Defect formation energy, maximum shift of a host atom and outward shift of the neighbours for point defects in crystals that contain tellurium

The table below gives calculated defect formation energy, maximum shift of a host atom and outward shift of the neighbours for 12 point defects in crystals that contain tellurium, obtained with PET-MAD-S 1.6 as implemented in UPET 0.3.1.

```
crystal      crystal structure                                                                         defect  defect formation energy (eV)  max. shift of a host atom (Å)  mean outward shift of neighbours (Å)
Cd5Te4Se                   R3m                                     Te vacancy (site 3 of 4), cell of 29 atoms                           2.9                           0.91                                 -0.43
InSbTe3                    P-1              Sb-on-Te antisite (next to 3 In, 2 Sb and 1 Te), cell of 30 atoms                           0.4                           0.16                                 -0.08
Zn2Hg3Te4Se                R3m                           Zn vacancy (next to 3 Se and 1 Te), cell of 29 atoms                           1.9                           0.38                                  0.11
HfTeSe                       –                                            Te vacancy, sheet, cell of 35 atoms                           1.7                           0.41                                  0.40
Sb2As2Te5Se                 Cm                                    As vacancy (next to 6 Te), cell of 29 atoms                           0.8                           0.43                                  0.22
BiSbTe3                      –                    Te vacancy (next to 2 Bi and 1 Sb), sheet, cell of 19 atoms                           1.4                           0.28                                 -0.10
PbTe                 rock salt                                            Pb-on-Te antisite, cell of 32 atoms                           3.1                           0.07                                 -0.07
HgCdTe2                     P1                                     Hg vacancy (2-fold site), cell of 23 atoms                           1.1                           1.14                                  0.53
GeSb2Te4                     –                                     Sb-on-Ge antisite, sheet, cell of 28 atoms                           0.0                           0.12                                  0.11
Zn2TeS                     R3m                                             S-on-Te antisite, cell of 28 atoms                          -1.0                           0.22                                 -0.21
RhTe                 NiAs type                                            Rh-on-Te antisite, cell of 32 atoms                           1.7                           0.07                                 -0.03
Zn2TeSe                    R3m  Te-on-Se antisite, +0.5% biaxial strain in the (0001) plane, cell of 28 atoms                           0.5                           0.15                                  0.13
```

No consistent link between defect formation energy and maximum shift of a host atom is apparent in these data. The Pb-on-Te antisite in PbTe has the highest defect formation energy of all entries, at 3.1 eV. At the other end is the S-on-Te antisite in Zn2TeS, with -1.0 eV. Defect energies are given for neutral defects, with atoms exchanged with the pure elements.